The table lists the minimum direct gap and lattice parameter a of 12 crystals of space group P3m1 that contain sulfur. We calculate all values with GFN1-xTB in tblite.

| crystal | minimum direct gap (eV) | a (Å) |
|---|---|---|
| W4TeS7 | 1.163 | 3.2027 |
| W4SeS7 | 1.494 | 3.2090 |
| W2Mo2TeS7 | 0.724 | 3.2182 |
| W3MoSe2S6 | 0.845 | 3.2326 |
| W2Mo2SeS7 | 1.273 | 3.2362 |
| WMo3TeS7 | 1.073 | 3.2439 |
| W2MoSe2S4 | 1.324 | 3.2507 |
| W3MoSe4S4 | 0.988 | 3.2513 |
| W2Se3S | 1.667 | 3.2596 |
| W3MoSe5S3 | 0.861 | 3.2653 |
| W2Mo2Se3S5 | 0.677 | 3.2693 |
| W4Se7S | 1.383 | 3.2713 |

No systematic connection between lattice parameter a and minimum direct gap appears in these data. The 8 crystals that contain molybdenum have a mean minimum direct gap of 0.971 eV, and the remaining ones a mean minimum direct gap of 1.427 eV.

With 1.667 eV, W2Se3S reaches the largest minimum direct gap of the set. W2Mo2Se3S5 marks the other end with 0.677 eV. W2Mo2Se3S5 and W4Se7S show that a similar lattice parameter a (3.2693 Å, 3.2713 Å) does not imply a similar minimum direct gap (0.677 eV, 1.383 eV).